Table of electronic permittivity and maximum zone-centre phonon frequency without LO shift for crystals that contain copper

The table lists the electronic permittivity and maximum zone-centre phonon frequency without LO shift of 10 crystals that contain copper. All values were calculated with r2SCAN in the unnamed code.

```
crystal	structure	electronic relative permittivity	max. phonon at Γ, no LO shift (cm⁻¹)
AlGaCu2S4	I-4	6.65	437
Ba2CuO2F	R-3m	3.49	641
Cu3PS4	Pmn2_1	8.65	497
NbCu3Se4	P-43m	6.95	316
CuScO2	P6_3/mmc	5.50	746
CuBC4N4	P-43m	3.12	2314
MgCu2SiSe2S2	Fmm2	6.59	467
LiTaCu2Te4	P-42m	6.58	353
Be2AlCuS4	I-42m	5.50	566
YCuO2	P6_3/mmc	4.64	733
```

At the top of the range in maximum zone-centre phonon frequency without LO shift stands CuBC4N4, with 2314 cm⁻¹. At the bottom stands NbCu3Se4, with 316 cm⁻¹. The electronic permittivity and the maximum zone-centre phonon frequency without LO shift tend to move in opposite directions. Where the electronic permittivity is higher, the maximum zone-centre phonon frequency without LO shift is mostly lower. The tendency fails for Cu3PS4 and LiTaCu2Te4. Of the two, Cu3PS4 has the higher electronic permittivity, with 8.65 against 6.58. But the maximum zone-centre phonon frequency without LO shift of Cu3PS4 is higher: 497 cm⁻¹ against 353 cm⁻¹. CuScO2 is another exception. Its electronic permittivity is higher than that of Ba2CuO2F, at 5.50 against 3.49. Yet its maximum zone-centre phonon frequency without LO shift is higher, at 746 cm⁻¹ against 641 cm⁻¹.